## Crystals that contain aluminium: computed formation energy and mean nearest-neighbour distance

The table lists formation energy and mean nearest-neighbour distance for 21 crystals that contain aluminium, calculated at the SevenNet-0 level with SevenNet. The formula alone fixes the mean atomic mass, so this column is not a computed result.

\begin{tabular}{lrrrr}
\hline
crystal & structure & formation energy (eV/atom) & mean atomic mass (u) & mean nearest-neighbour distance (Å) \\
\hline
AlGaCu2O4 & Imm2 & -1.73 & 36 & 1.897 \\
Zr10Al3Sb3 & P-62m & -0.58 & 85 & 2.853 \\
AlCo3 & P-3m1 & -0.10 & 51 & 2.478 \\
ScAlN2 & P3m1 & -1.49 & 25 & 1.951 \\
AlBN2 & C2 & -1.13 & 16 & 1.558 \\
AlNi4Si & P-6m2 & -0.52 & 48 & 2.339 \\
Al3Cu & R-3m & -0.06 & 36 & 2.628 \\
Al2Co2NiAg & P-4m2 & 0.18 & 56 & 2.451 \\
La2AlInO6 & R-3 & -2.90 & 52 & 2.052 \\
TiTa2Al9 & C2/m & -0.35 & 54 & 2.703 \\
Al3GaO6 & R3 & -2.75 & 25 & 1.886 \\
VAl2Mo5 & P-4m2 & -0.25 & 73 & 2.539 \\
Zr2AlN & R-3m & -1.09 & 56 & 2.460 \\
Ti2AlRuO6 & R3 & -2.47 & 32 & 1.941 \\
LaY2AlO6 & Cmc2\_1 & -3.44 & 44 & 2.019 \\
GaAl3N4 & P3m1 & -1.22 & 26 & 1.914 \\
Al2Ni & CdI2 type & -0.35 & 38 & 2.476 \\
MnAl4 & Im-3m & -0.18 & 33 & 2.430 \\
Al3Co2Ag & Cm & -0.28 & 51 & 2.456 \\
AlGaIn2O6 & R3 & -1.98 & 42 & 1.982 \\
Al3P2N & P3m1 & -0.63 & 26 & 2.128 \\
\hline
\end{tabular}

- The mean nearest-neighbour distance tends to follow the formation energy: a higher formation energy usually comes with a larger mean nearest-neighbour distance.
- Compare Al2Co2NiAg with Zr10Al3Sb3: the formation energy is 0.18 eV/atom against -0.58 eV/atom, while the mean nearest-neighbour distance is 2.451 Å against 2.853 Å, so the mean nearest-neighbour distance of Al2Co2NiAg is smaller despite its higher formation energy.
- The mean formation energy is -2.54 eV/atom for the 6 crystals that contain oxygen and -0.54 eV/atom for all others.
- Among these crystals, the highest formation energy belongs to Al2Co2NiAg and the lowest formation energy to LaY2AlO6.

The calculations cover crystals that may never have been made. They do not show which of them can be prepared.